Listed: defect formation energy and maximum shift of a host atom of 16 copper interstitials in crystals that contain oxygen. All values were calculated with PBEsol in VASP.

<table>
<tr><th>crystal</th><th>crystal structure</th><th>defect</th><th>defect formation energy (eV)</th><th>max. shift of a host atom (Å)</th></tr>
<tr><td>ZrHf3O8</td><td>Pmm2</td><td>Cu interstitial, cell of 25 atoms</td><td>5.7</td><td>0.196</td></tr>
<tr><td>Zr3HfO8</td><td>P-42m</td><td>Cu interstitial, cell of 25 atoms</td><td>5.4</td><td>0.182</td></tr>
<tr><td>La2O3</td><td>P-3m1</td><td>Cu interstitial, cell of 31 atoms</td><td>4.1</td><td>0.187</td></tr>
<tr><td>MgZnO2</td><td>P3m1</td><td>Cu interstitial, cell of 37 atoms</td><td>3.9</td><td>1.109</td></tr>
<tr><td>ScInO3</td><td>R32</td><td>Cu interstitial, cell of 41 atoms</td><td>3.9</td><td>0.280</td></tr>
<tr><td>ZnSiO3</td><td>C2/m</td><td>Cu interstitial, cell of 31 atoms</td><td>3.6</td><td>0.374</td></tr>
<tr><td>BiAsO4</td><td>I4_1/a</td><td>Cu interstitial, cell of 25 atoms</td><td>3.5</td><td>0.452</td></tr>
<tr><td>ZnO</td><td>wurtzite</td><td>Cu interstitial, cell of 37 atoms</td><td>3.3</td><td>1.093</td></tr>
<tr><td>GaInO3</td><td>R-3</td><td>Cu interstitial, cell of 41 atoms</td><td>3.2</td><td>0.245</td></tr>
<tr><td>CeO2</td><td>fluorite</td><td>Cu interstitial, cell of 25 atoms</td><td>2.9</td><td>0.064</td></tr>
<tr><td>GaInCu2O4</td><td>P-3m1</td><td>Cu interstitial, cell of 33 atoms</td><td>2.6</td><td>0.351</td></tr>
<tr><td>Ta2O5</td><td>Pbam</td><td>Cu interstitial, cell of 29 atoms</td><td>2.3</td><td>0.111</td></tr>
<tr><td>AgReO4</td><td>I4_1/a</td><td>Cu interstitial, cell of 25 atoms</td><td>1.8</td><td>0.500</td></tr>
<tr><td>Cu7AgO4</td><td>P2/m</td><td>Cu interstitial, cell of 25 atoms</td><td>1.6</td><td>1.134</td></tr>
<tr><td>WO3</td><td>P4/nmm</td><td>Cu interstitial, cell of 33 atoms</td><td>1.4</td><td>0.061</td></tr>
<tr><td>CdO</td><td>Imm2</td><td>Cu interstitial, −1% biaxial strain in the (110) plane, cell of 33 atoms</td><td>1.1</td><td>0.913</td></tr>
</table>

Sorting by the maximum shift of a host atom gives no clear ordering of the defect formation energy. The highest defect formation energy in the table is found for the Cu interstitial in ZrHf3O8 (5.7 eV), the lowest for the Cu interstitial in CdO (1.1 eV). Neutral defects are assumed throughout. The energies are referred to exchange of atoms with the pure elements.